The table below collects the maximum atomic spin moment, density of states near the Fermi level and change in volume per atom for 8 point defects in crystals that contain nitrogen. Every value comes from a PBEsol calculation carried out in VASP 6.6.1.

| crystal | crystal structure | defect | max. spin moment of an atom (μB) | DOS within 0.4 eV of the Fermi level (states/eV per atom) | change in volume (%) |
|---|---|---|---|---|---|
| Mg4VN4 | P-43m | 25% C | 0.000 | 0.0 | 1.64 |
| ZrN | rock salt | V-doped, cell of 32 atoms | 1.186 | 0.3 | -1.41 |
| NaTiBrN | R3m | 14.3% S | 0.250 | 0.4 | -1.64 |
| Ti3CrN4 | P4/mmm | S-doped, cell of 32 atoms | 2.233 | 0.4 | 3.92 |
| Ti2CrN3 | P-3m1 | Mo-doped, cell of 24 atoms | 2.328 | 0.5 | 0.97 |
| TiCrN2 | P4/mmm | 25% Mo | 2.264 | 0.5 | 1.60 |
| FeN | I-4m2 | 12.5% Se, +2.4% biaxial strain in the (001) plane | 0.785 | 0.8 | 7.30 |
| Fe4N | Pm-3m | 12.5% O | 2.917 | 1.1 | 2.31 |

The maximum atomic spin moment is largest for Fe4N with 12.5% O, with 2.917 μB, and smallest for Mg4VN4 with 25% C, with 0.000 μB. The densities of states near the Fermi level and maximum atomic spin moments in the table broadly rise together, so that a crystal with a higher density of states near the Fermi level usually also has a larger maximum atomic spin moment. An example that runs the other way is FeN with 12.5% Se, whose density of states near the Fermi level of 0.8 states/eV per atom is higher than the 0.4 states/eV per atom of S-doped Ti3CrN4, while its maximum atomic spin moment, 0.785 μB, is smaller than the 2.233 μB found for S-doped Ti3CrN4. For the 3 crystals that contain chromium, the mean maximum atomic spin moment comes to 2.275 μB, against 1.028 μB for the other entries.